Comparison of crystals of space group P6_3 by effective electron mass and band gap

The table below lists the effective electron mass and band gap of 7 crystals of space group P6_3. All values were calculated with PBE in VASP 6.6.1.

| crystal | electron mass (mₑ) | band gap (eV) |
|---|---|---|
| CsAlSiO4 | 0.43 | 4.67 |
| RbAlSiO4 | 0.46 | 4.53 |
| KAlGeO4 | 0.46 | 3.71 |
| RbInSiO4 | 0.47 | 2.79 |
| RbScSiO4 | 0.52 | 4.28 |
| LiAgSO4 | 0.62 | 2.72 |
| AgIO3 | 1.19 | 2.26 |

The effective electron mass spans a range from 0.43 mₑ for CsAlSiO4 up to 1.19 mₑ for AgIO3, which mark the smallest and largest values in the set. Crystals with a larger effective electron mass tend to have a smaller band gap, though the trend has exceptions. The trend does not hold for RbScSiO4 compared with KAlGeO4. Although RbScSiO4 has the larger effective electron mass, 0.52 mₑ against 0.46 mₑ, its band gap of 4.28 eV is larger than the 3.71 eV of KAlGeO4.